### Table of bulk modulus and elastic constant C13 for crystals that contain cobalt

MACE calculations with MACE-MPA-0 supplied the bulk modulus and elastic constant C13 of the 13 crystals that contain cobalt tabulated below.

```
crystal       structure  bulk modulus (GPa)  C13 (GPa)
ZnCoTe2            R-3m                60.8         46
Hf12CoAgBi4       P-62m               111.9         87
Al2CoNi            P3m1               143.8         96
Co6SiGeSn           P-6               154.8        137
FeCo2Ni          P4/mmm               174.6        144
NbFeCo3Cu3        P-4m2               175.0        145
Fe3CoPt            P4mm               198.6        178
Fe3Co4Ni2Si3      P-3m1               213.6        124
TiTa2Co9            R3m               220.4        134
TiCo3Ru3Mo        P-4m2               227.0        184
CoIrRu2           P-6m2               319.8        179
CoRu7             P-6m2               321.6        177
CoNiB2           P4/mmm               363.9        281
```

Between ZnCoTe2, at 60.8 GPa, and CoNiB2, at 363.9 GPa, lie all other bulk moduli of the table. The elastic constant C13 and the bulk modulus mostly rise together in this table. Against the trend, FeCo2Ni combines a higher elastic constant C13 than Fe3Co4Ni2Si3 (144 GPa versus 124 GPa) with a lower bulk modulus (174.6 GPa versus 213.6 GPa). Also at odds with the tendency is NbFeCo3Cu3 relative to TiTa2Co9. Its elastic constant C13 (145 GPa) is higher than that of TiTa2Co9 (134 GPa), and still its bulk modulus (175.0 GPa) is lower than the value for TiTa2Co9 (220.4 GPa). Among the 3 crystals that contain ruthenium, the bulk modulus averages 289.5 GPa. The remaining crystals average 181.7 GPa. Similar elastic constant C13 does not imply similar bulk modulus: Fe3CoPt (178 GPa, 198.6 GPa) and CoRu7 (177 GPa, 321.6 GPa) show this.